For 7 crystals that contain zinc, we calculated the elastic constant C13 and elastic constant C33 with rigid-ion Morse in LAMMPS, and the results are collected below. The mean atomic mass was worked out from the formula of each crystal, not from the calculations.

```
crystal,C13 (GPa),C33 (GPa),mean atomic mass (u)
Mg3ZnSi2O8 (P-3m1),67,332.20,23.0
MgZn4O5 (R3m),100,233.65,36.6
MgZn5O6 (P3m1),117,167.99,37.3
MgZn2SiO5 (P4/nmm),123,198.65,29.2
MgZnSn2O6 (R3),81,227.97,42.3
Zn4SiGeO8 (I-4),133,196.33,35.0
Zn2GeO4 (I-42d),128,186.08,38.2
```

On the whole, crystals with a higher elastic constant C13 have a lower elastic constant C33, though the trend is not strict. One exception is Zn4SiGeO8 against MgZn5O6: Zn4SiGeO8 has the higher elastic constant C13 (133 GPa against 117 GPa), yet its elastic constant C33 is higher, at 196.33 GPa compared with 167.99 GPa. The elastic constant C33 is highest for Mg3ZnSi2O8 and lowest for MgZn5O6, at 332.20 GPa and 167.99 GPa respectively.